# Calculated band gaps of crystals that contain silicon

Using VASP 6.6.1 with G0W0@PBE, we computed the band gaps for a set of 10 crystals that contain silicon, listed in the table that follows. We took structures that had already been relaxed with r2SCAN. Unlike the other columns, the mean atomic mass is taken straight from the formula.

\begin{tabular}{lrrr}
\hline
crystal & structure & band gap (eV) & mean atomic mass (u) \\
\hline
FeSi & P2\_13 & 0.287 & 42.0 \\
NiSi3P4 & I-42m & 0.501 & 33.4 \\
Si3Sn & R3m & 0.622 & 50.7 \\
Si3Sn & P-4m2 & 0.645 & 50.7 \\
Si2Sn & I-4m2 & 0.710 & 58.3 \\
OsSi & P2\_13 & 0.868 & 109.2 \\
Si7Ge & P-4m2 & 1.033 & 33.7 \\
TiSi2C3 & P6\_3mc & 1.716 & 23.3 \\
ZrSiO4 & P4/nbm & 5.107 & 30.6 \\
HfSiO4 & F-43m & 7.057 & 45.1 \\
\hline
\end{tabular}

The largest band gap belongs to HfSiO4 and the smallest band gap to FeSi, with 7.057 eV and 0.287 eV respectively. Across this set, knowing the band gap of a crystal says little about its mean atomic mass.